Calculated values of mean nearest-neighbour distance and formation energy, crystals that contain molybdenum

The table lists the mean nearest-neighbour distance and formation energy of 9 crystals that contain molybdenum, calculated with LDA in CP2K 2026.2. The mean atomic mass is not a calculated result but follows directly from the formula.

```
crystal     structure  mean nearest-neighbour distance (Å)  mean atomic mass (u)  formation energy (eV/atom)
Mo6Si2Ge        P-62m                                 2.53                    78                     -0.1601
Al8NiCuMo2     P4/mmm                                 2.51                    44                     -0.2527
TiMoSnTe6          Cm                                 2.75                   114                     -0.3047
Ti2AlMo       Heusler                                 2.69                    55                     -0.3593
Mo2SiP          P-6m2                                 2.43                    63                     -0.5525
MoSe2        P6_3/mmc                                 2.51                    85                     -0.6807
Mo4Te3S5           Pm                                 2.47                    77                     -0.7089
Mo2TeS3         P-6m2                                 2.47                    69                     -0.8138
Mo3Se2S4           Cm                                 2.41                    64                     -0.9614
```

The largest and smallest values of formation energy are found for Mo6Si2Ge (-0.1601 eV/atom) and Mo3Se2S4 (-0.9614 eV/atom) respectively. The formation energy mostly increases along with the mean nearest-neighbour distance, with some exceptions. The tendency does not hold for TiMoSnTe6 and Mo6Si2Ge. Although TiMoSnTe6 has a larger mean nearest-neighbour distance (2.75 Å against 2.53 Å), its formation energy is lower (-0.3047 eV/atom against -0.1601 eV/atom). Ti2AlMo and Al8NiCuMo2 also run against the tendency. The mean nearest-neighbour distance of Ti2AlMo is larger, at 2.69 Å compared with 2.51 Å, but its formation energy, -0.3593 eV/atom, is lower than that of Al8NiCuMo2 (-0.2527 eV/atom). Splitting the table, the 3 crystals that contain sulfur give a mean formation energy of -0.8280 eV/atom and the others a mean of -0.3850 eV/atom.